The table below lists the maximum atomic spin moment and maximum gap near the Fermi level of 14 point defects in crystals that contain oxygen, as calculated with AM05 in VASP. The structural parameters on which these values rest were obtained in an earlier relaxation with r2SCAN.

```json
[
  {"crystal": "PbTiO3", "crystal structure": "P4mm", "defect": "Ir-doped, cell of 40 atoms", "max. spin moment of an atom (μB)": 0.69, "max. gap near the Fermi level (eV)": 1.4},
  {"crystal": "Na4SeSO8", "crystal structure": "F222", "defect": "Cl-doped, cell of 28 atoms", "max. spin moment of an atom (μB)": 0.20, "max. gap near the Fermi level (eV)": 2.9},
  {"crystal": "La2TaNbO8", "crystal structure": "P2", "defect": "La vacancy (site 2 of 2), cell of 23 atoms", "max. spin moment of an atom (μB)": 0.47, "max. gap near the Fermi level (eV)": 2.7},
  {"crystal": "InAgO2", "crystal structure": "R-3m", "defect": "Hg-doped, cell of 28 atoms", "max. spin moment of an atom (μB)": 0.06, "max. gap near the Fermi level (eV)": 0.2},
  {"crystal": "AlAgO2", "crystal structure": "R-3m", "defect": "P-doped, cell of 52 atoms", "max. spin moment of an atom (μB)": 0.29, "max. gap near the Fermi level (eV)": 0.6},
  {"crystal": "TiAl2O5", "crystal structure": "Cmcm", "defect": "Sn-doped, cell of 48 atoms", "max. spin moment of an atom (μB)": 0.25, "max. gap near the Fermi level (eV)": 3.1},
  {"crystal": "BaSnP2O8", "crystal structure": "C2/m", "defect": "25% Si", "max. spin moment of an atom (μB)": 0.42, "max. gap near the Fermi level (eV)": 3.8},
  {"crystal": "BaZr2SnO6", "crystal structure": "Pmm2", "defect": "Au-doped, cell of 40 atoms", "max. spin moment of an atom (μB)": 0.24, "max. gap near the Fermi level (eV)": 2.0},
  {"crystal": "BaSr2Ti3O9", "crystal structure": "P-3m1", "defect": "Ti vacancy (site 1 of 2), cell of 29 atoms", "max. spin moment of an atom (μB)": 0.54, "max. gap near the Fermi level (eV)": 1.3},
  {"crystal": "Sr2SnO4", "crystal structure": "Cmce", "defect": "In-doped, cell of 28 atoms", "max. spin moment of an atom (μB)": 0.15, "max. gap near the Fermi level (eV)": 3.0},
  {"crystal": "ZrO2", "crystal structure": "P4_2/nmc", "defect": "Ta-doped, cell of 24 atoms", "max. spin moment of an atom (μB)": 0.56, "max. gap near the Fermi level (eV)": 3.8},
  {"crystal": "HfO2", "crystal structure": "Pca2_1", "defect": "25% Y", "max. spin moment of an atom (μB)": 0.23, "max. gap near the Fermi level (eV)": 4.2},
  {"crystal": "YTaO4", "crystal structure": "C2/c", "defect": "Ba-doped, cell of 24 atoms", "max. spin moment of an atom (μB)": 0.34, "max. gap near the Fermi level (eV)": 3.6},
  {"crystal": "Mg2SiO4", "crystal structure": "P-3m1", "defect": "B-doped, cell of 42 atoms", "max. spin moment of an atom (μB)": 0.24, "max. gap near the Fermi level (eV)": 4.7}
]
```

The maximum atomic spin moment does not appear to follow the maximum gap near the Fermi level in any systematic way for the crystals listed here.